# Calculated change in volume per atom and distance to the site's neighbours of point defects in crystals that contain zinc

The table below lists the change in volume per atom and distance to the site's neighbours of 16 point defects in crystals that contain zinc, which I calculated with PBE in VASP 6.6.1.

| crystal | crystal structure | defect | change in volume (%) | mean distance to neighbours (Å) |
|---|---|---|---|---|
| Zn5Cd | P-6m2 | In-doped, cell of 24 atoms | 3.646 | 2.93 |
| Zn2Ag3 | R-3m | Mg-doped, cell of 35 atoms | 0.742 | 2.88 |
| Zn3HgS4 | P3m1 | 25% Br, +0.75% biaxial strain in the (0001) plane | 12.147 | 2.84 |
| ZnGa2Se4 | I-4 | Sb-doped, +3% biaxial strain in the (001) plane, cell of 35 atoms | 1.549 | 2.82 |
| TiZnNiCu | P4mm | 12.5% Fe | -0.441 | 2.75 |
| ZnHgTeS | R3m | Sb-doped, cell of 28 atoms | -0.098 | 2.65 |
| Cu2ZnSnS4 | I-4 | Cd-doped, cell of 32 atoms | 3.295 | 2.54 |
| Mg2ZnCdO4 | P4mm | P-doped, cell of 32 atoms | 7.497 | 2.50 |
| Zn5Te3Se2 | I-4m2 | As-doped, cell of 30 atoms | -1.604 | 2.44 |
| ZnS | P6_3mc | 25% P | -0.001 | 2.39 |
| ZnBe3O4 | Amm2 | F-doped, cell of 32 atoms | 3.196 | 2.09 |
| ZnCdO2 | R3m | 25% Mg | -0.206 | 2.03 |
| ZnSiO3 | R32 | 25% Ga | 3.388 | 2.02 |
| MgZnO2 | P3m1 | 25% Ga | 1.696 | 2.01 |
| ZnO | wurtzite | 5.56% Mg | -0.119 | 1.99 |
| MgZn3O4 | P3m1 | 16.7% Al | 2.178 | 1.88 |

If we sort the table by distance to the site's neighbours, MgZn3O4 with 16.7% Al comes at one end with 1.88 Å and In-doped Zn5Cd at the other with 2.93 Å. Here change in volume per atom and distance to the site's neighbours do not follow each other in any obvious way. If I average the distance to the site's neighbours over the 7 crystals that contain oxygen, I get 2.07 Å. For the rest the mean is 2.69 Å.